# Calculated elastic constant C44, elastic constant C33 and net spin moment per atom for crystals of space group P6_3/mmc

This table covers 6 crystals of space group P6_3/mmc. Their elastic constant C44, elastic constant C33 and net spin moment per atom were calculated in the unnamed code at the PBEsol level.

```
crystal,C44 (GPa),C33 (GPa),net moment per atom (μB)
Ba2Mn2As2O,40.51,82.8,1.37
MnNiSn,40.13,246.3,1.09
Ni3Pd,52.56,351.1,0.59
TiAg3,42.25,220.8,0.22
Mn3Si,52.31,425.8,0.98
MnPtGe,27.57,204.0,1.14
```

- In this set, the elastic constant C44 is highest for Ni3Pd (52.56 GPa) and lowest for MnPtGe (27.57 GPa).
- On the whole, entries whose elastic constant C33 is higher also show a higher elastic constant C44.
- Compare MnNiSn and Ba2Mn2As2O: MnNiSn has the higher elastic constant C33, 246.3 GPa against 82.8 GPa, yet its elastic constant C44 of 40.13 GPa is lower than the 40.51 GPa found for Ba2Mn2As2O.